Density of states near the Fermi level, change in volume per atom and distance to the site's neighbours for a set of point defects in crystals that contain nickel

This table gives calculated values of density of states near the Fermi level, change in volume per atom and distance to the site's neighbours for 18 point defects in crystals that contain nickel. The calculations were done with r2SCAN in VASP 6.6.1.

```
crystal      crystal structure                      defect  DOS within 0.4 eV of the Fermi level (states/eV per atom)  change in volume (%)  mean distance to neighbours (Å)
Al2Ni                CdI2 type                      25% Cd                                                      0.449                   7.5                            2.742
Al4CoNiRu2                Cmmm                      25% Ir                                                      0.382                   0.2                            2.713
Al2CoNi4Si3               Amm2                    12.5% Ag                                                      0.354                   5.0                            2.676
Al4Ni3                    R-3m                    8.33% Au                                                      0.520                   2.3                            2.667
CoNiPt                    P3m1                      25% Pd                                                      0.898                   3.1                            2.655
Ni4Pt3SiGe3               P3m1                    16.7% Sb                                                      0.422                   3.2                            2.634
Al4Ni3Cu                P4/mmm  Pt-doped, cell of 32 atoms                                                      0.307                   1.6                            2.585
Ni3Si               Cu3Au type  Sb-doped, cell of 32 atoms                                                      0.573                   2.6                            2.547
Mn2Ni5Pt                P4/mmm                      20% Cu                                                      0.596                   1.0                            2.544
Ni                         fcc  Nb-doped, cell of 27 atoms                                                      1.135                   2.6                            2.505
NiCu                    P4/mmm  Co-doped, cell of 32 atoms                                                      1.096                   0.6                            2.500
AlNi7                    Fm-3m  Zn-doped, cell of 32 atoms                                                      0.998                   0.0                            2.482
Ni2B                    I4/mcm  Cu-doped, cell of 24 atoms                                                      0.576                   0.6                            2.463
ScNi2              cubic Laves  Co-doped, cell of 24 atoms                                                      0.820                  -0.2                            2.414
Ni3Se4                    C2/m                       25% S                                                      0.621                  -3.9                            2.382
HfNi2Si2                I4/mmm  Pt-doped, cell of 25 atoms                                                      0.513                   2.0                            2.361
Co2NiSi6                 P-3m1                    12.5% Fe                                                      0.276                   0.2                            2.292
LaNiBN                  P4/nmm  Zn-doped, cell of 32 atoms                                                      0.411                   1.2                            2.214
```

The density of states near the Fermi level ranges from 0.276 states/eV per atom for Co2NiSi6 with 12.5% Fe up to 1.135 states/eV per atom for Nb-doped Ni. Knowing the density of states near the Fermi level of a crystal in this table tells us little about its change in volume per atom. If we pick out the 5 crystals that contain silicon, their average density of states near the Fermi level is 0.428 states/eV per atom. For the others, it is 0.678 states/eV per atom.